Listed below are 11 crystals that contain niobium together with their minimum direct gaps. These values were obtained from calculations with G0W0@PBE performed in VASP. Before these calculations, the structures were relaxed with LDA. Unlike the other columns, the mean atomic mass was derived from the formula of each crystal rather than calculated. The calculations themselves did not show that all the crystals were attainable, and some were known only as theoretical structures.

```
crystal	mean atomic mass (u)	minimum direct gap (eV)
NbAlO4 (Cmmm)	30.65	3.03
NaNbO3 (cubic perovskite)	32.78	3.54
NaNbO3 (P4/mbm)	32.78	3.22
ScNbO4 (P-4m2)	33.64	3.43
KNbO3 (P4mm)	36.00	3.59
Li2TaNbO6 (R3)	38.37	5.12
Sr2NbAlO6 (P4/mmm)	39.11	2.90
YNbO4 (P-4m2)	40.97	3.38
Na2TaNbO6 (R3)	41.58	4.16
K2TaNbO6 (R3m)	44.80	3.51
K2TaNbO6 (Fm-3m)	44.80	3.00
```

The minimum direct gap ranged from 2.90 eV for Sr2NbAlO6 to 5.12 eV for Li2TaNbO6. For these crystals, the minimum direct gap was not a useful guide to the mean atomic mass, as the two showed no clear relation. The crystals NaNbO3 (cubic perovskite) and K2TaNbO6 (R3m) had nearly the same minimum direct gap (3.54 eV and 3.51 eV) but clearly different values of mean atomic mass (32.78 u and 44.80 u). A mean minimum direct gap of 3.95 eV was found for the 4 crystals that contain tantalum, and one of 3.30 eV for the rest.